## Calculated density, band gap and lattice parameter a of crystals of space group P-3m1 that contain fluorine

The table lists the density, band gap and lattice parameter a of 11 crystals of space group P-3m1 that contain fluorine, calculated with PBE in the unnamed plane-wave code.

| crystal | density (g/cm³) | band gap (eV) | a (Å) |
|---|---|---|---|
| Ag2PtF6 | 6.901 | 2.02 | 5.757 |
| Tl2SnF6 | 6.426 | 4.42 | 6.187 |
| Cs4PtIrF12 | 5.196 | 0.00 | 6.349 |
| Rb2IrF6 | 4.968 | 0.00 | 6.086 |
| Rb2ReF6 | 4.844 | 1.79 | 6.156 |
| Cs4PtRuF12 | 4.796 | 0.00 | 6.340 |
| Cs4NbPtF12 | 4.500 | 0.00 | 6.402 |
| Cs2SnF6 | 4.404 | 5.41 | 6.451 |
| Rb2SnF6 | 4.055 | 5.28 | 6.193 |
| Rb2RuF6 | 4.038 | 0.00 | 6.063 |
| YSc2F9 | 2.674 | 6.44 | 5.889 |

Highest value of lattice parameter a: Cs2SnF6, 6.451 Å. Lowest value: Ag2PtF6, 5.757 Å. No clear connection between the band gap and the lattice parameter a can be seen here. The 4 crystals that contain caesium have a mean lattice parameter a of 6.386 Å. The others have a mean of 6.047 Å. PBE tends to give band gaps below the measured ones. With PBE, calculated volumes tend to be slightly too large. The densities are correspondingly slightly too low.